Here is a table of 12 crystals of four elements with their elastic constant C12 and refractive index, all calculated with PBEsol in VASP.

```
crystal             C12 (GPa)  long-wavelength refractive index
Mg4TiSnO8 (F-43m)         119                             1.938
Sr2ZrSnO6 (P4/mmm)        126                             2.087
ZnGa4CdO8 (F-43m)         152                             2.095
ZrHfGe2O8 (I-4m2)          81                             2.101
LuYSc2O6 (R3)             150                             2.107
Sr3HfTi2O9 (P-3m1)        107                             2.361
SrZnNF (P4/nmm)            55                             2.362
MgScS2I (I-4m2)            43                             2.364
ZnGeSn2O6 (R3)            168                             2.483
Si4GePbN8 (F-43m)         185                             2.596
SrTi2PbO6 (Fm-3m)         116                             2.737
ScAl2InN4 (R-3m)          130                             2.766
```

The refractive index is highest for ScAl2InN4, with 2.766, and lowest for Mg4TiSnO8, with 1.938. The elastic constant C12 does not say much about the refractive index here. The two do not follow any clear pattern.